# Calculated maximum zone-centre phonon frequency without LO shift, Young's modulus and volume per atom for crystals that contain carbon

For 9 crystals that contain carbon, the maximum zone-centre phonon frequency without LO shift, Young's modulus and volume per atom were computed at the PET-MAD-S 1.6 level with UPET 0.3.1. The values are given in the table.

```
crystal     structure  max. phonon at Γ, no LO shift (cm⁻¹)  Young's modulus (GPa)  volume per atom (Å³)
TiSiC2            R3m                                 781.3                 252.44                 11.67
Ga2CS            P3m1                                 642.6                 145.28                 16.02
Nb3V2CN4         Amm2                                 638.9                 489.74                 10.12
WSiC2             R3m                                 788.7                 291.63                 11.40
HfTi5CN5           Cm                                 685.9                 389.93                 10.06
Nb3VC2N2        P-6m2                                 724.3                 227.53                 12.29
Ti3Ta2CN4          Cm                                 652.8                 401.11                 10.34
Ti3VC2N2           Cm                                 685.0                 418.93                  9.61
Ga2InAg3C3      P-62m                                 696.7                 129.34                 16.12
```

In general, a larger volume per atom went together with a lower Young's modulus, although not in every case. The comparison of Nb3V2CN4 with HfTi5CN5 ran counter to this: a volume per atom of 10.12 Å³ against 10.06 Å³ came with a Young's modulus of 489.74 GPa against 389.93 GPa, so the Young's modulus of Nb3V2CN4 was higher. The calculations placed Ga2InAg3C3 at the top of the range in volume per atom, with 16.12 Å³, and Ti3VC2N2 at the bottom, with 9.61 Å³. The 5 crystals that contain nitrogen had a mean volume per atom of 10.48 Å³, compared with 13.80 Å³ for the others.